**Point defects in crystals that contain zirconium: defect formation energy, outward shift of the neighbours, density of states near the Fermi level and maximum shift of a host atom**

The table below lists the defect formation energy, outward shift of the neighbours, density of states near the Fermi level and maximum shift of a host atom of 10 point defects in crystals that contain zirconium, all calculated with PBE+D3(BJ) in VASP.

```
crystal     crystal structure                                             defect  defect formation energy (eV)  mean outward shift of neighbours (Å)  DOS within 0.4 eV of the Fermi level (states/eV per atom)  max. shift of a host atom (Å)
ZrHfTa2S8                P2/m  Zr-on-Ta antisite (site 2 of 2), cell of 24 atoms                        -1.421                                   0.1                                                      0.301                          0.069
ZrSe3                  P2_1/m         Se vacancy (site 2 of 3), cell of 31 atoms                        -0.683                                  -1.1                                                      0.115                          1.098
ZrTiSe4                  P2/m                Zr-on-Ti antisite, cell of 24 atoms                        -0.674                                   0.1                                                      0.239                          0.099
ZrHfTe2Se2               P3m1                Zr-on-Hf antisite, cell of 24 atoms                        -0.121                                   0.0                                                      0.247                          0.025
ZrSnSe4                  P2/m                Se-on-Sn antisite, cell of 24 atoms                         1.440                                  -0.1                                                      0.220                          0.149
Zr2Te3Se                 P3m1         Te vacancy (site 1 of 3), cell of 23 atoms                         2.028                                   0.3                                                      0.507                          0.605
ZrSnTe4                  P3m1         Te vacancy (site 1 of 4), cell of 23 atoms                         3.058                                   0.3                                                      0.583                          0.339
ZrMoS4                   Pmma                 S-on-Mo antisite, cell of 24 atoms                         3.586                                   0.1                                                      0.481                          0.304
ZrHfTeS3                 P3m1          S vacancy (site 1 of 3), cell of 23 atoms                         4.465                                   0.0                                                      0.412                          0.042
ZrHfTe2S2                  Pm         Hf vacancy (site 2 of 2), cell of 23 atoms                         4.736                                  -0.1                                                      0.306                          0.399
```

If you compare two crystals from the table, the one with the higher density of states near the Fermi level usually also has the larger outward shift of the neighbours. The tendency does not hold for the Hf vacancy in ZrHfTe2S2 and the Zr-on-Ti antisite in ZrTiSe4. The density of states near the Fermi level of the Hf vacancy in ZrHfTe2S2 is higher, 0.306 states/eV per atom compared with 0.239 states/eV per atom, but its outward shift of the neighbours, -0.1 Å, is smaller than that of the Zr-on-Ti antisite in ZrTiSe4, 0.1 Å.

Another exception appears when the S vacancy in ZrHfTeS3 is compared with the Zr-on-Ta antisite in ZrHfTa2S8. Although the S vacancy in ZrHfTeS3 has the higher density of states near the Fermi level of the two (0.412 states/eV per atom versus 0.301 states/eV per atom), its outward shift of the neighbours of 0.0 Å is smaller than the value of 0.1 Å found for the Zr-on-Ta antisite in ZrHfTa2S8. The Te vacancy in ZrSnTe4 has the highest density of states near the Fermi level in the table, at 0.583 states/eV per atom, and the Se vacancy in ZrSe3 has the lowest density of states near the Fermi level, at 0.115 states/eV per atom. The defects are neutral, and their energies refer to atoms exchanged with the pure elements.